UPET 0.3.1 calculations at the PET-MAD-S 1.6 level gave the surface energy and mean nearest-neighbour distance of the 15 films with (11-20) faces listed here.

```json
[
  {"crystal": "ScNbC2(11-20)", "crystal structure": "R-3m", "film": "4.8 Å", "surface energy (J/m²)": 3.27, "mean nearest-neighbour distance (Å)": 2.1697},
  {"crystal": "MoP(11-20)", "crystal structure": "P6_3/mmc", "film": "8.0 Å", "surface energy (J/m²)": 2.33, "mean nearest-neighbour distance (Å)": 2.3877},
  {"crystal": "BaZnGaPt(11-20)", "crystal structure": "R3m", "film": "6.6 Å", "surface energy (J/m²)": 0.82, "mean nearest-neighbour distance (Å)": 2.6950},
  {"crystal": "Li4MgHg2Ge(11-20)", "crystal structure": "R3m", "film": "6.8 Å", "surface energy (J/m²)": 0.66, "mean nearest-neighbour distance (Å)": 2.7028},
  {"crystal": "AlGa2In2As5(11-20)", "crystal structure": "R3m", "film": "8.4 Å", "surface energy (J/m²)": 0.61, "mean nearest-neighbour distance (Å)": 2.4902},
  {"crystal": "Ga3SbAs2(11-20)", "crystal structure": "P3m1", "film": "8.4 Å", "surface energy (J/m²)": 0.59, "mean nearest-neighbour distance (Å)": 2.4729},
  {"crystal": "SrCd2Sb2(11-20)", "crystal structure": "P-3m1", "film": "9.4 Å", "surface energy (J/m²)": 0.56, "mean nearest-neighbour distance (Å)": 2.9412},
  {"crystal": "ZnS(11-20)", "crystal structure": "R3m", "film": "5.7 Å", "surface energy (J/m²)": 0.55, "mean nearest-neighbour distance (Å)": 2.2686},
  {"crystal": "Sn2SeS(11-20)", "crystal structure": "R-3m", "film": "6.3 Å", "surface energy (J/m²)": 0.54, "mean nearest-neighbour distance (Å)": 2.7175},
  {"crystal": "Sr2N(11-20)", "crystal structure": "R-3m", "film": "3.8 Å", "surface energy (J/m²)": 0.45, "mean nearest-neighbour distance (Å)": 2.3516},
  {"crystal": "Cd2SeS(11-20)", "crystal structure": "R-3m", "film": "4.0 Å", "surface energy (J/m²)": 0.45, "mean nearest-neighbour distance (Å)": 2.5171},
  {"crystal": "BiSb(11-20)", "crystal structure": "R3m", "film": "9.0 Å", "surface energy (J/m²)": 0.39, "mean nearest-neighbour distance (Å)": 2.9619},
  {"crystal": "ZnSiBi2(11-20)", "crystal structure": "R3m", "film": "4.5 Å", "surface energy (J/m²)": 0.37, "mean nearest-neighbour distance (Å)": 2.6151},
  {"crystal": "GaInSbP(11-20)", "crystal structure": "R3m", "film": "8.6 Å", "surface energy (J/m²)": 0.35, "mean nearest-neighbour distance (Å)": 2.5042},
  {"crystal": "LiCl(11-20)", "crystal structure": "wurtzite", "film": "9.8 Å", "surface energy (J/m²)": 0.24, "mean nearest-neighbour distance (Å)": 2.3163}
]
```

Surface energy and mean nearest-neighbour distance show no clear relation in this table. BiSb(11-20) has the largest mean nearest-neighbour distance in the table (2.9619 Å), and ScNbC2(11-20) has the smallest (2.1697 Å). The mean nearest-neighbour distance of SrCd2Sb2(11-20) is 2.9412 Å, that of ZnS(11-20) 2.2686 Å, although their surface energy is nearly the same (0.56 J/m² against 0.55 J/m²).